### Table of change in volume per atom and density of states near the Fermi level for point defects in crystals that contain carbon

This data set lists the change in volume per atom and density of states near the Fermi level of 14 point defects in crystals that contain carbon. All values were calculated with PBEsol in VASP 6.6.1.

```
crystal   crystal structure                      defect  change in volume (%)  DOS within 0.4 eV of the Fermi level (states/eV per atom)
TiTaC2                 R-3m                       25% S                11.652                                                       0.56
VC                rock salt   P-doped, cell of 32 atoms                 3.450                                                       0.50
Nb4CN3                 Cmmm                     16.7% B                 1.447                                                       0.41
TiTa3C4                C2/m                       25% S                11.078                                                       0.40
Ti7CN6                 R-3m                     5.56% O                 0.279                                                       0.38
Ta2W3CN4              P-6m2                       25% O                13.200                                                       0.34
TiTaCN                  R3m                     14.3% P                 3.712                                                       0.34
Hf2SnC             P6_3/mmc                       25% Y                 5.915                                                       0.33
Zr2CN                P4/mmm                    8.33% Hf                −0.370                                                       0.25
Si3C                   R-3m                     16.7% P                 2.837                                                       0.23
Hf2CN                P4/mmm                       25% B                 1.289                                                       0.23
Hf4NbC5              I4/mmm                       10% O                −0.464                                                       0.22
Zr2CS              P6_3/mmc  Sc-doped, cell of 32 atoms                −0.110                                                       0.21
Si5GeC4                  Cm   N-doped, cell of 30 atoms                −0.579                                                       0.14
```

In most cases, the entries with a higher density of states near the Fermi level are also those with a larger change in volume per atom. P-doped VC and Ta2W3CN4 with 25% O go against this tendency. The density of states near the Fermi level of P-doped VC is higher (0.50 states/eV per atom compared with 0.34 states/eV per atom), but its change in volume per atom, at 3.450 %, is smaller than the 13.200 % of Ta2W3CN4 with 25% O. Nb4CN3 with 16.7% B is a further exception: its density of states near the Fermi level of 0.41 states/eV per atom is higher than the 0.33 states/eV per atom of Hf2SnC with 25% Y, yet its change in volume per atom of 1.447 % is smaller than that of Hf2SnC with 25% Y (5.915 %). Ta2W3CN4 with 25% O has the largest change in volume per atom of all entries, at 13.200 %. At the other end is N-doped Si5GeC4, with −0.579 %. Of the crystals in the table, 4 contain tantalum. Their mean change in volume per atom is 9.910 %, whereas the others average 1.369 %.